# Crystals that contain antimony, calculated mean nearest-neighbour distances

This memo covers 13 crystals that contain antimony. Their mean nearest-neighbour distances were calculated with VASP 6.6.1 using MS-B86bl, and the results are tabulated below. Mean atomic masses are taken from the formulae rather than from the calculations.

| crystal | mean nearest-neighbour distance (Å) | mean atomic mass (u) |
|---|---|---|
| Ga6SbP5 (P3m1) | 2.3951 | 57.91 |
| Al6SbP5 (P3m1) | 2.4090 | 36.54 |
| InBSb2 (P3m1) | 2.4485 | 92.29 |
| AlIn3Sb3N (P3m1) | 2.5498 | 93.84 |
| In6SbP5 (P3m1) | 2.5958 | 80.46 |
| Ga3In4BSb8 (P3m1) | 2.6040 | 103.33 |
| Ga2InSb2As (I-4m2) | 2.6311 | 95.45 |
| GaInSb2 (P3m1) | 2.7252 | 107.02 |
| Li2InSbSe4 (I-4m2) | 2.7946 | 70.79 |
| LiSbSe2 (I4_1/amd) | 2.8336 | 71.66 |
| Ga4Bi3Sb (I4mm) | 2.9028 | 128.45 |
| In4Bi3Sb (I4mm) | 3.0763 | 151.00 |
| Tl4Bi3Sb (I4/mmm) | 3.3686 | 195.78 |

For mean nearest-neighbour distance, the extremes are Tl4Bi3Sb at 3.3686 Å and Ga6SbP5 at 2.3951 Å, the former being the largest and the latter the smallest in the table. There is a general tendency for the mean nearest-neighbour distance to be larger where the mean atomic mass is higher. This does not hold for every pair. AlIn3Sb3N has the higher mean atomic mass (93.84 u against 70.79 u for Li2InSbSe4), yet its mean nearest-neighbour distance is smaller: 2.5498 Å against 2.7946 Å. The comparison of Ga3In4BSb8 with LiSbSe2 also runs counter to the pattern. The mean atomic mass is higher for Ga3In4BSb8 (103.33 u against 71.66 u), whereas the mean nearest-neighbour distance of Ga3In4BSb8 is smaller (2.6040 Å against 2.8336 Å). Going down the group, with only one element changing, the mean nearest-neighbour distance does not move steadily in one direction: Al6SbP5 2.4090 Å, Ga6SbP5 2.3951 Å, In6SbP5 2.5958 Å.